Below are Young's modulus, elastic constant C44 and formation energy of 8 crystals that contain nitrogen, calculated with PBEsol using the unnamed code.

| crystal | structure | Young's modulus (GPa) | C44 (GPa) | formation energy (eV/atom) |
|---|---|---|---|---|
| CdAgN | P-6m2 | 59.5 | 15 | 0.56 |
| MgGeAsN | P3m1 | 88.1 | 16 | -0.36 |
| Ca6PbBiN2 | Fm-3m | 104.2 | 46 | -0.97 |
| InBAsN | R3m | 167.4 | 44 | -0.11 |
| YSc3Al4In4N12 | P3m1 | 294.1 | 106 | -0.93 |
| Zr2WN3 | P-3m1 | 346.8 | 216 | -1.29 |
| TiVCN | P4mm | 497.7 | 177 | -1.14 |
| TiNbMo2N4 | P3m1 | 534.2 | 232 | -1.01 |

Crystals with a higher elastic constant C44 mostly have a higher Young's modulus as well. Compare Ca6PbBiN2 with InBAsN. Ca6PbBiN2 has the higher elastic constant C44, 46 GPa against 44 GPa, and still its Young's modulus of 104.2 GPa is lower than the 167.4 GPa of InBAsN. The highest Young's modulus in the table belongs to TiNbMo2N4, at 534.2 GPa, and the lowest to CdAgN, at 59.5 GPa.